The table lists the density, volume per atom and formation energy of 9 crystals that contain aluminium, calculated with MACE-MPA-0 in MACE.

| crystal | structure | density (g/cm³) | volume per atom (Å³) | formation energy (eV/atom) |
|---|---|---|---|---|
| LiAlAg2 | P4/mmm | 6.44 | 16.092 | -0.19 |
| AlAgTe2 | R3m | 5.07 | 31.955 | -0.27 |
| AlIn4Sb3P2 | Imm2 | 4.98 | 30.471 | -0.16 |
| Al2GaAs3 | I-4m2 | 4.10 | 23.495 | -0.44 |
| Al2SbAs | Cm | 3.96 | 26.307 | -0.30 |
| Al2O3 | Ia-3 | 3.76 | 9.002 | -3.15 |
| Al6AsN5 | Cm | 3.46 | 12.277 | -1.14 |
| Al3BAs2P2 | Pmm2 | 3.20 | 19.673 | -0.31 |
| Al3InP4 | Amm2 | 3.00 | 22.105 | -0.51 |

Among the entries, the highest formation energy belongs to AlIn4Sb3P2, at -0.16 eV/atom, and the lowest to Al2O3, at -3.15 eV/atom. For the majority of entries, a higher formation energy is accompanied by a higher density. Comparing Al3BAs2P2 with Al2O3 gives a counterexample. The formation energy of Al3BAs2P2 (-0.31 eV/atom) exceeds that of Al2O3 (-3.15 eV/atom), while the density of Al3BAs2P2 (3.20 g/cm³) is lower than that of Al2O3 (3.76 g/cm³).